### Maximum atomic spin moment and gap between filled and empty levels for a set of point defects in crystals that contain oxygen

Using VASP and mBJ, we calculated the maximum atomic spin moment and gap between filled and empty levels of 9 point defects in crystals that contain oxygen, and the table that follows lists them for each crystal. All calculations start from structures that were relaxed with PBE in a previous step.

```
crystal    crystal structure                                                              defect  max. spin moment of an atom (μB)  gap between filled and empty levels (eV)
Ba2ZrTiO6              Fm-3m                                                             8.33% N                             0.563                                      1.74
WTeO6                    R-3  Ta-doped, +1% biaxial strain in the (0001) plane, cell of 32 atoms                             0.092                                      0.00
Y2TaNbO8                  C2                                                             12.5% N                             0.572                                      2.71
Ta2O5                   Cmmm                                                                5% N                             0.600                                      2.66
MgZn2O3                 Imm2                                          Mn-doped, cell of 30 atoms                             4.413                                      1.91
Al2O3                    R-3                                          Ce-doped, cell of 40 atoms                             0.858                                      2.02
Li2TaNbO6                 R3                                          Sn-doped, cell of 40 atoms                             0.242                                      0.00
Al3InO6                   R3                                                             8.33% N                             0.580                                      3.05
CaSc2SnO6                 R3                                          Zn-doped, cell of 40 atoms                             0.195                                      0.00
```

The maximum atomic spin moment ranges from 0.092 μB for Ta-doped WTeO6 up to 4.413 μB for Mn-doped MgZn2O3. On the whole, the gap between filled and empty levels rises along with the maximum atomic spin moment: where the maximum atomic spin moment is larger, the gap between filled and empty levels is usually larger too. Contrary to this tendency, Mn-doped MgZn2O3 has a larger maximum atomic spin moment than Y2TaNbO8 with 12.5% N (4.413 μB against 0.572 μB), while its gap between filled and empty levels is smaller (1.91 eV against 2.71 eV). A further exception is Ce-doped Al2O3. Its maximum atomic spin moment of 0.858 μB is larger than that of Al3InO6 with 8.33% N, which has 0.580 μB, but its gap between filled and empty levels is smaller, at 2.02 eV compared with 3.05 eV.